The following table gives distance to the site's neighbours, change in volume per atom and density of states near the Fermi level for 15 point defects in crystals that contain copper. These are calculated values, obtained with VASP 6.6.1 at the r2SCAN level.

```
crystal      crystal structure                      defect  mean distance to neighbours (Å)  change in volume (%)  DOS within 0.4 eV of the Fermi level (states/eV per atom)
MgCu4Sn                  F-43m  In-doped, cell of 24 atoms                            2.966                  1.21                                                      0.161
TlCu2Te2                I4/mmm  Cd-doped, cell of 25 atoms                            2.895                  3.23                                                      0.351
CuAg2Pd3Sn2               Pmm2                      25% As                            2.834                 -1.14                                                      0.383
Cu2Sb                   P4/nmm  Bi-doped, cell of 24 atoms                            2.828                  1.08                                                      0.273
Al4Cu                   I4/mmm  Si-doped, cell of 25 atoms                            2.807                 -0.61                                                      0.308
Al4CuRu                 P4/mmm                    12.5% Zn                            2.762                 -0.32                                                      0.331
Al5CuWMo                P4/mmm  Hf-doped, cell of 32 atoms                            2.754                  1.66                                                      0.252
Ti3Al2Cu2                 I4mm                      25% Pt                            2.741                  1.67                                                      0.671
LaCu2Sn2                P4/nmm                    12.5% Sb                            2.607                 -0.08                                                      0.303
Al2CuIr                 P4/mmm                      25% Zn                            2.592                 -0.03                                                      0.262
CoCu2                   I4/mmm                      25% Fe                            2.525                  1.04                                                      0.612
Al2Cu             antifluorite  Zn-doped, cell of 24 atoms                            2.500                 -0.15                                                      0.264
Cu3SbS4                  I-42m  Sn-doped, cell of 32 atoms                            2.429                 -0.30                                                      0.308
CaCuP                 P6_3/mmc  Mg-doped, cell of 24 atoms                            2.415                  2.71                                                      0.315
LaCuO3                    R-3c                      25% Cd                            2.152                  6.29                                                      0.268
```

Of the crystals listed, Ti3Al2Cu2 with 25% Pt has the highest density of states near the Fermi level (0.671 states/eV per atom) and In-doped MgCu4Sn the lowest (0.161 states/eV per atom). The change in volume per atom shows no clear dependence on the density of states near the Fermi level in these results. Although the density of states near the Fermi level of Bi-doped Cu2Sb (0.273 states/eV per atom) is close to that of LaCuO3 with 25% Cd (0.268 states/eV per atom), their changes in volume per atom differ markedly: 1.08 % against 6.29 %.